### Summary of computed electron affinity, ionisation energy and minimum direct gap for films with (010) faces

The table lists the electron affinity, ionisation energy and minimum direct gap of 16 films with (010) faces, calculated with TPSS in VASP 6.6.1. All crystal structures had been relaxed with PBEsol before these calculations.

\begin{tabular}{lrrrrr}
\hline
crystal & crystal structure & film & electron affinity (eV) & ionisation energy (eV) & minimum direct gap (eV) \\
\hline
HfO2(010) & P2\_1/c & 10.3 Å & 1.56 & 3.529 & 2.0 \\
LaYSc2O6(010) & Cm & 5.2 Å & 1.33 & 4.255 & 3.1 \\
Ge2TeS(010) & Cm & 6.0 Å & 4.14 & 4.741 & 0.7 \\
BiSbTe2Se(010) & Cm & 4.3 Å & 3.50 & 4.804 & 1.3 \\
Ga3InSbAs3(010) & Cm & 10.4 Å & 4.12 & 4.809 & 0.8 \\
In3As2P(010) & Imm2 & 19.2 Å & 4.22 & 4.902 & 0.7 \\
TiSiN2O(010) & Cc & 11.6 Å & 3.22 & 5.155 & 1.9 \\
AlGa2In2P5(010) & Imm2 & 6.0 Å & 4.92 & 5.171 & 0.7 \\
AlBN2(010) & Pmc2\_1 & 15.0 Å & 3.04 & 5.193 & 2.2 \\
Al4Sb3As(010) & Cm & 4.3 Å & 3.69 & 5.277 & 1.8 \\
Al3AsP2(010) & Imm2 & 17.6 Å & 4.53 & 5.554 & 1.6 \\
GeSe2(010) & Fdd2 & 21.6 Å & 4.33 & 5.910 & 1.6 \\
MgZn3SeS3(010) & Cm & 7.8 Å & 3.28 & 6.192 & 2.9 \\
AlHO2(010) & Pnma & 7.1 Å & 2.31 & 6.496 & 4.2 \\
HfTiO4(010) & P2\_12\_12 & 5.1 Å & 3.59 & 6.740 & 3.2 \\
SnSiO4(010) & Cmmm & 16.1 Å & 5.51 & 7.132 & 1.7 \\
\hline
\end{tabular}

On the whole, the electron affinity and the minimum direct gap moved in opposite directions: crystals whose electron affinity was larger mostly had a smaller minimum direct gap. For SnSiO4(010) and Ge2TeS(010), the relation was reversed: SnSiO4(010) had the larger electron affinity (5.51 eV, compared with 4.14 eV), yet its minimum direct gap (1.7 eV) was larger than that of Ge2TeS(010) (0.7 eV). Of the crystals in the table, SnSiO4(010) had the largest electron affinity (5.51 eV) and LaYSc2O6(010) the smallest electron affinity (1.33 eV).